## Calculated formation energy, density and maximum zone-centre phonon frequency without LO shift of crystals that contain silver

The table lists the formation energy, density and maximum zone-centre phonon frequency without LO shift of 10 crystals that contain silver, calculated with MACE-MPA-0 in MACE 0.3.16. The mean atomic mass in the table is not a result of the calculations. It follows directly from the chemical formula.

```
crystal      structure  formation energy (eV/atom)  density (g/cm³)  max. phonon at Γ, no LO shift (cm⁻¹)  mean atomic mass (u)
Sr4CuAgO8         C2/m                      -1.834              5.4                                 591.6                 46.42
Ag6SbPSe6           R3                      -0.107              5.9                                 292.6                 90.98
CuAgSn8           C222                       0.028              7.3                                 132.2                112.11
AlCuAg            I4mm                      -0.104              7.5                                 230.4                 66.13
TaAl3Ag2          P4mm                      -0.035              8.0                                 266.1                 79.61
AgAuSn6Bi2          C2                      -0.007              8.7                                 117.7                143.51
MnInAgPd         F-43m                      -0.161              9.2                                 154.5                 96.01
Ni6Ag2BiSb        Pmm2                       0.211              9.4                                 268.3                 89.86
Cd2Ag4AuPd        R-3m                      -0.099             10.9                                 139.3                119.96
Fe5Ni4AgPt2       Pmm2                      -0.021             10.9                                 241.5                 84.34
```

Across the table, the maximum zone-centre phonon frequency without LO shift spans from 117.7 cm⁻¹ for AgAuSn6Bi2 up to 591.6 cm⁻¹ for Sr4CuAgO8. There is a tendency for the mean atomic mass to be lower where the maximum zone-centre phonon frequency without LO shift is higher. The tendency does not hold for Ag6SbPSe6 and AlCuAg. Although Ag6SbPSe6 has a higher maximum zone-centre phonon frequency without LO shift, 292.6 cm⁻¹ compared with 230.4 cm⁻¹, its mean atomic mass of 90.98 u is higher than the 66.13 u of AlCuAg. Whether all of these crystals can be made is not settled by such calculations. Some of them exist only on paper.